## Point defects in crystals that contain carbon and their maximum shift of a host atom, gap between filled and empty levels and defect formation energy

Calculations with PBEsol in Quantum ESPRESSO provided the maximum shift of a host atom, gap between filled and empty levels and defect formation energy for the 7 point defects in crystals that contain carbon in the following table.

| crystal | crystal structure | defect | max. shift of a host atom (Å) | gap between filled and empty levels (eV) | defect formation energy (eV) |
|---|---|---|---|---|---|
| SiC | wurtzite | C-on-Si antisite, cell of 36 atoms | 0.215 | 2.122 | 3.039 |
| Si2CN4 | Aea2 | N-on-C antisite, cell of 28 atoms | 0.184 | 0.770 | 2.553 |
| ZrSiC2 | R3m | C vacancy (next to 1 Si), +3.6% biaxial strain in the (0001) plane, cell of 27 atoms | 0.455 | 0.458 | 1.144 |
| Si5PbC6 | P3m1 | Si-on-C antisite (site 1 of 6), cell of 36 atoms | 0.265 | 0.109 | 2.962 |
| GeSiC2 | P6_3mc | Ge interstitial, cell of 33 atoms | 2.306 | 0.000 | 9.347 |
| GeC3 | P-4m2 | Li interstitial, cell of 33 atoms | 0.083 | 0.000 | 3.542 |
| Si5SnC6 | P31m | C vacancy (site 3 of 3), cell of 35 atoms | 0.450 | 0.000 | 3.282 |

In general, a higher defect formation energy goes with a smaller gap between filled and empty levels in this table, though not in every case. Compared with the C vacancy in ZrSiC2, the C-on-Si antisite in SiC has the higher defect formation energy (3.039 eV against 1.144 eV), but its gap between filled and empty levels, 2.122 eV, is larger than the 0.458 eV of the C vacancy in ZrSiC2.

Only neutral defects are considered. The energies take the pure elements as the source and sink of exchanged atoms.